# Lattice parameter a, formation energy and band gap across crystals of space group Imm2 that contain sulfur

Using VASP with LDA, we calculated the lattice parameter a, formation energy and band gap of 13 crystals of space group Imm2 that contain sulfur. The table summarises these values. Unlike the other columns, the mean atomic mass needs no calculation of the crystal. The formula fixes it.

```
crystal     a (Å)  formation energy (eV/atom)  band gap (eV)  mean atomic mass (u)
Sc2GeTeS3    5.33                     -1.2396           0.00                    55
MgZn2S3      3.81                     -1.0912           2.47                    42
Sc2GeTe3S    5.61                     -0.9274           0.00                    82
Mg2Pb3SeS4   3.93                     -0.8997           0.58                    88
Mg2Sn3SeS4   3.87                     -0.8580           0.00                    61
Li2Bi2Se3S   5.62                     -0.7332           0.42                    88
Na2Bi2Se3S   5.73                     -0.7246           0.54                    92
Zn3TeSeS     4.00                     -0.6081           1.07                    72
In2S3        3.89                     -0.6057           0.64                    65
ZnCdHgS3     3.96                     -0.5872           0.56                    79
Cd3TeSeS     4.31                     -0.4994           0.39                    96
Ag2Bi2Se3S   5.63                     -0.2072           0.00                   113
Hg3TeSeS     4.35                     -0.1725           0.00                   140
```

Crystals with a higher formation energy mostly have a higher mean atomic mass as well, although this is a tendency rather than a strict rule. Compare In2S3 with Mg2Pb3SeS4. Although the formation energy of In2S3 (-0.6057 eV/atom) is higher than that of Mg2Pb3SeS4 (-0.8997 eV/atom), the mean atomic mass of In2S3 (65 u) is lower than that of Mg2Pb3SeS4 (88 u). The mean formation energy is -0.9496 eV/atom among the 3 crystals that contain magnesium and -0.6305 eV/atom among the rest. For the formation energy, the two extremes are Hg3TeSeS, at -0.1725 eV/atom, and Sc2GeTeS3, at -1.2396 eV/atom. The series Zn3TeSeS -0.6081 eV/atom, Cd3TeSeS -0.4994 eV/atom, Hg3TeSeS -0.1725 eV/atom changes only one element, taken from successive rows of one group. The formation energy grows at every step. As a rule, band gaps from LDA come out smaller than those found by measurement.